**Crystals with the half-Heusler structure and their calculated formation energy, bulk modulus, minimum direct gap and maximum zone-centre phonon frequency without LO shift**

For 7 crystals with the half-Heusler structure, the formation energy, bulk modulus, minimum direct gap and maximum zone-centre phonon frequency without LO shift given below were calculated at the WC level using GPAW.

| crystal | formation energy (eV/atom) | bulk modulus (GPa) | minimum direct gap (eV) | max. phonon at Γ, no LO shift (cm⁻¹) |
|---|---|---|---|---|
| ZrCoP | -1.0700 | 182 | 2.0 | 301.5 |
| ScPdP | -1.0839 | 130 | 1.1 | 264.1 |
| ZrCoAs | -0.9429 | 167 | 2.0 | 257.2 |
| HfNiGe | -0.7964 | 158 | 1.2 | 248.8 |
| ScPdAs | -1.0683 | 120 | 0.6 | 234.7 |
| TiInAu | -0.3402 | 120 | 0.8 | 201.6 |
| HfInAu | -0.4646 | 128 | 0.8 | 163.3 |

The table shows maximum zone-centre phonon frequency without LO shift and formation energy moving in opposite directions: where the maximum zone-centre phonon frequency without LO shift is higher, the formation energy is mostly lower. The tendency does not hold for ZrCoP and ScPdP. Although ZrCoP has a higher maximum zone-centre phonon frequency without LO shift (301.5 cm⁻¹, against 264.1 cm⁻¹ for ScPdP), its formation energy of -1.0700 eV/atom is higher than the -1.0839 eV/atom of ScPdP. In terms of maximum zone-centre phonon frequency without LO shift, ZrCoP (301.5 cm⁻¹) and HfInAu (163.3 cm⁻¹) mark the two ends of the range.